For 10 crystals of space group Cm that contain phosphorus, the bulk modulus and lattice parameter c were calculated with PBEsol in GPAW and are given below.

```
crystal	bulk modulus (GPa)	c (Å)
Al2InAsP2	75.69	5.6695
Al2InSbP2	68.39	5.8228
Al2InBiP2	63.92	5.8853
Al6AsP5	84.36	6.7474
Al4AsP3	84.00	6.7528
Al6As5P	74.67	6.9176
Al6Sb3AsP2	64.44	7.1809
In6AsP5	66.16	7.2288
In4AsP3	64.82	7.2326
TaNbP4	171.72	7.4821
```

Sorting by bulk modulus leaves the lattice parameter c without a recognizable pattern. Crystals that contain indium, 5 in total, average 67.80 GPa in bulk modulus. The remaining crystals average 95.84 GPa. Replacing one element by the next one down its group lowers the bulk modulus each time: Al2InAsP2 75.69 GPa, Al2InSbP2 68.39 GPa, Al2InBiP2 63.92 GPa. TaNbP4 has the highest bulk modulus in the table (171.72 GPa), and Al2InBiP2 has the lowest bulk modulus (63.92 GPa). These calculations do not show whether all of these crystals can be made. Some exist only on paper.